We calculated band gaps for 9 crystals that contain rubidium with LAK in VASP, and the results are collected in the table below. Structural relaxation was done separately and earlier, with PBE. The mean atomic mass column is worked out from the formula and is not an output of the calculations.

```
crystal     structure  mean atomic mass (u)  band gap (eV)
RbAlF4         P4/mbm                  31.4          7.679
RbTlF4         P4/mbm                  61.0          2.721
RbAg3O2         P-3m1                  73.5          1.478
RbLiCu2Te2      P-3m1                  79.1          1.166
CsRbSn2Br6     P4/mmm                  93.5          1.062
Rb4Au7Sn2        R-3m                 150.6          0.000
RbFeNiAs2       I-4m2                  70.0          0.000
RbCdHg3As3       Pmm2                 128.1          0.000
RbHg4As3       P4/mmm                 139.1          0.000
```

Taking the 3 crystals that contain arsenic as one group, their mean band gap is 0.000 eV, while the rest of the table averages 2.351 eV. Sorting by band gap mostly sorts by mean atomic mass in reverse: crystals with a larger band gap generally show a lower mean atomic mass. Compare CsRbSn2Br6 with RbFeNiAs2: CsRbSn2Br6 has the larger band gap, 1.062 eV against 0.000 eV, and still its mean atomic mass is higher, 93.5 u against 70.0 u.